The density and formation energy of crystals that contain ruthenium

Listed below are 14 crystals that contain ruthenium together with their density and formation energy, as calculated in VASP at the PBE level. We include the mean atomic mass for comparison, but it is derived from the formula rather than from the calculations.

| crystal | mean atomic mass (u) | density (g/cm³) | formation energy (eV/atom) |
|---|---|---|---|
| Ti4NbRuC3N3 (Pm) | 39 | 6.3 | −0.8753 |
| Ni3RuSi8 (Pm-3m) | 42 | 5.0 | −0.3715 |
| NiRuSi4 (P4/mmm) | 45 | 5.3 | −0.3474 |
| NiPd2RuSi8 (Cm) | 50 | 5.4 | −0.2870 |
| CaHfRu2O6 (R32) | 52 | 7.6 | −1.8743 |
| BaSrRu2O6 (Amm2) | 52 | 6.7 | −1.7067 |
| Co2IrRuSi8 (R3m) | 53 | 6.3 | −0.4155 |
| Nb3Ru2N5 (R-3m) | 55 | 8.8 | −0.3665 |
| CoNi2Ru (Cc) | 69 | 9.8 | 0.1046 |
| RuAs4 (P2_1/c) | 80 | 6.9 | −0.1474 |
| RuMo7 (P2/m) | 97 | 10.3 | 0.0605 |
| Ti2TaRu4Mo (P4/mmm) | 97 | 10.7 | −0.3504 |
| Rh3Ru (P6_3/mmc) | 102 | 12.2 | 0.0376 |
| PtRu5 (Pmmm) | 117 | 13.8 | 0.0604 |

There is a tendency, rather than a strict rule, for a higher mean atomic mass to accompany a higher density. The trend does not hold for NiRuSi4 and Ti4NbRuC3N3. Although the mean atomic mass of NiRuSi4 is higher (45 u against 39 u), its density of 5.3 g/cm³ is lower than the 6.3 g/cm³ of Ti4NbRuC3N3. Density is mean atomic mass divided by volume per atom. For NiRuSi4 the volume per atom is 14.25 Å³, larger than the 10.23 Å³ of Ti4NbRuC3N3, and this is why NiRuSi4 ends up less dense even with the heavier atoms. The mean density is 5.5 g/cm³ among the 4 crystals that contain silicon and 9.3 g/cm³ among those that do not. Of the crystals listed, PtRu5 has the highest density (13.8 g/cm³) and Ni3RuSi8 the lowest (5.0 g/cm³). Some of these crystals exist only on paper, and calculations of this kind do not show whether all of them can be made.